**Table of transverse speed of sound, density of states near the Fermi level and maximum zone-centre phonon frequency without LO shift for crystals of three elements**

Below are 13 crystals of three elements with their transverse speed of sound, density of states near the Fermi level and maximum zone-centre phonon frequency without LO shift. I computed every value in the unnamed plane-wave code at the r2SCAN level.

| crystal | structure | transverse speed of sound (km/s) | DOS within 0.2 eV of the Fermi level (states/eV per atom) | max. phonon at Γ, no LO shift (cm⁻¹) |
|---|---|---|---|---|
| ZrHf3N4 | P-6m2 | 3.75 | 0.244 | 644.9 |
| ZrHf3N4 | Pm-3m | 3.68 | 0.315 | 520.5 |
| Ta3VC4 | Cmmm | 4.27 | 0.358 | 746.2 |
| TiRuGe | P4/nmm | 2.78 | 0.386 | 279.3 |
| In2TeSe | P4/mmm | 1.90 | 0.395 | 134.7 |
| Lu3PbS4 | Pm-3m | 2.24 | 0.409 | 241.6 |
| HfMo3N4 | P-6m2 | 3.74 | 0.482 | 633.7 |
| CoNiSn2 | P4/mmm | 1.27 | 0.613 | 186.9 |
| Nb5WMo4 | P4/mmm | 2.77 | 0.631 | 261.4 |
| TiIr2W | P4/mmm | 2.68 | 0.727 | 271.0 |
| KTiS2 | P-3m1 | 3.50 | 0.730 | 387.9 |
| AlCu2Ru | P-3m1 | 2.98 | 0.783 | 322.6 |
| VRuSi | half-Heusler | 2.25 | 1.431 | 282.6 |

The transverse speed of sound is highest for Ta3VC4, at 4.27 km/s, and lowest for CoNiSn2, at 1.27 km/s. Most crystals with a higher maximum zone-centre phonon frequency without LO shift also come out with a higher transverse speed of sound. Against this tendency, the transverse speed of sound of VRuSi (2.25 km/s) is lower than that of Nb5WMo4 (2.77 km/s), although VRuSi has a higher maximum zone-centre phonon frequency without LO shift (282.6 cm⁻¹ against 261.4 cm⁻¹). The 3 crystals that contain hafnium have a mean transverse speed of sound of 3.72 km/s, the others one of 2.66 km/s.